Table of band gap, effective electron mass and effective hole mass for crystals that contain indium

The table lists 8 crystals that contain indium with their band gap, effective electron mass and effective hole mass. Every value comes from my PBE calculations in CP2K.

| crystal | structure | band gap (eV) | electron mass (mₑ) | hole mass (mₑ) |
|---|---|---|---|---|
| Sc3InN4 | R-3m | 0.7 | 0.431 | 0.402 |
| Al2In4AsP5 | Pm | 0.8 | 0.083 | 0.368 |
| Y3Sc2InN6 | P2/m | 0.6 | 0.267 | 0.469 |
| Ga4InN5 | R3m | 0.5 | 0.090 | 0.333 |
| ZnAlInS4 | R3m | 1.2 | 0.156 | 0.967 |
| YSc2InN4 | P4mm | 0.4 | 0.274 | 0.386 |
| In3B2N5 | R3m | 0.4 | 0.090 | 0.204 |
| Sc2GaInN4 | P3m1 | 1.3 | 0.204 | 0.628 |

There is a loose tendency for crystals with a larger effective hole mass to have a larger band gap too. One case that goes against this is Y3Sc2InN6 and Al2In4AsP5: Y3Sc2InN6 has the larger effective hole mass of the two (0.469 mₑ against 0.368 mₑ), yet its band gap of 0.6 eV is smaller than the 0.8 eV of Al2In4AsP5.